Calculated mean nearest-neighbour distance and formation energy for crystals that contain arsenic

Here you find 13 crystals that contain arsenic, each with its mean nearest-neighbour distance and formation energy. These numbers come from PET-MAD-S 1.6 calculations run in UPET.

| crystal | structure | mean nearest-neighbour distance (Å) | formation energy (eV/atom) |
|---|---|---|---|
| Al6SbAs3N2 | P3m1 | 2.19 | -0.43 |
| In4As3N | P-43m | 2.39 | -0.19 |
| Al2Ga4As3P3 | P1 | 2.39 | -0.53 |
| Zn2Sn2AsP3 | C2 | 2.43 | -0.28 |
| Al3Ga3Sb2As2P2 | Pc | 2.44 | -0.43 |
| AlGa2As3 | P3m1 | 2.45 | -0.50 |
| Al2Ga2SbAs3 | Pmm2 | 2.49 | -0.44 |
| GaSb2AsP2 | P3m1 | 2.51 | 0.06 |
| TaNb5AsP5 | Cm | 2.54 | -1.04 |
| TaNbAsP | Cm | 2.55 | -0.89 |
| Al2In6Sb2As5P | Imm2 | 2.55 | -0.36 |
| Cs2AgAsCl6 | Fm-3m | 2.77 | -1.44 |
| GaIn2Sb2As | C2 | 2.79 | -0.02 |

The mean nearest-neighbour distance is largest for GaIn2Sb2As (2.79 Å) and smallest for Al6SbAs3N2 (2.19 Å). If you sort the crystals by mean nearest-neighbour distance, the formation energy does not rise or fall in any clear pattern.